Listed below are 14 point defects in crystals that contain vanadium with their maximum atomic spin moment and density of states near the Fermi level, as calculated with LDA in SIESTA 5.4.2. Before these calculations, all structures had been relaxed using PBE.

```
crystal,crystal structure,defect,max. spin moment of an atom (μB),DOS within 0.4 eV of the Fermi level (states/eV per atom)
V6Ni16Si7,Fm-3m,"Sb-doped, cell of 29 atoms",1.03,0.975
V3C2F,P-4m2,16.7% Sn,0.94,0.794
VWC2,Pmm2,25% B,0.00,0.783
ScV4N5,P4/mmm,"V vacancy, cell of 29 atoms",0.00,0.558
V2In2S3O3,C2,16.7% Cl,1.91,0.479
ZrTiVN3,P3m1,"Zr-on-V antisite, cell of 24 atoms",0.00,0.466
VB2,P6/mmm,"Mn-doped, cell of 24 atoms",1.47,0.459
TaVRe2O8,Cmmm,"V-on-Re antisite, cell of 24 atoms",0.87,0.437
HfVH4,R-3m,"V vacancy, cell of 23 atoms",0.00,0.431
VMnB4,Pmmm,"Mn vacancy, cell of 23 atoms",1.86,0.429
Zr3VN4,Pm-3m,"Pb-doped, cell of 32 atoms",1.64,0.365
Ta2NbVN4,Cm,"Ta vacancy (site 1 of 2), cell of 23 atoms",0.68,0.307
Ti2VWO8,Cmm2,"Ti vacancy (site 1 of 2), cell of 23 atoms",1.29,0.240
TiVO4,Pc,"Ti vacancy, cell of 35 atoms",0.73,0.222
```

Between the density of states near the Fermi level and the maximum atomic spin moment, the table revealed no consistent tendency. Of the crystals listed, Sb-doped V6Ni16Si7 had the highest density of states near the Fermi level, 0.975 states/eV per atom, and the Ti vacancy in TiVO4 had the lowest density of states near the Fermi level, 0.222 states/eV per atom.